### Minimum direct gap, electron affinity and ionisation energy for films with (11-20) faces

This table holds minimum direct gap, electron affinity and ionisation energy of 12 films with (11-20) faces. None of it is measured. I calculated everything with PBEsol in the unnamed plane-wave code.

```
crystal          crystal structure             film  minimum direct gap (eV)  electron affinity (eV)  ionisation energy (eV)
AlGa4P5(11-20)                 R3m            5.8 Å                     0.50                    5.14                    5.47
B2PN(11-20)                   P3m1           10.1 Å                     0.73                    4.19                    4.57
Al2TeC(11-20)                  R3m            7.2 Å                     0.87                    3.93                    4.71
NaAuSe(11-20)             P6_3/mmc            8.8 Å                     2.08                    3.21                    5.19
InBiO3(11-20)                  R3c            8.8 Å                     2.07                    3.87                    5.82
Si(11-20)                 P6_3/mmc  3.8 Å, H-capped                     3.08                    2.65                    5.64
SrTa2O6(11-20)               P-31m           10.6 Å                     4.21                    3.49                    7.68
ScTlS2(11-20)             P6_3/mmc            5.6 Å                     1.22                    3.32                    4.49
In5As3N2(11-20)                R3m            7.9 Å                     0.46                    4.51                    4.94
In5As3P2(11-20)                R3m            4.2 Å                     1.69                    3.63                    5.22
GaSb(11-20)               wurtzite           10.8 Å                     0.99                    3.89                    4.71
ZnCdSe2(11-20)                 R3m            6.2 Å                     1.66                    4.00                    5.65
```

The electron affinity ranges from 2.65 eV for Si(11-20) to 5.14 eV for AlGa4P5(11-20). Where the electron affinity is larger, the minimum direct gap is mostly smaller. Compare InBiO3(11-20) and ScTlS2(11-20). The electron affinity of InBiO3(11-20) is larger (3.87 eV against 3.32 eV), but its minimum direct gap, 2.07 eV, is larger than that of ScTlS2(11-20), 1.22 eV. The 3 crystals that contain phosphorus have a mean electron affinity of 4.32 eV. The others average 3.65 eV.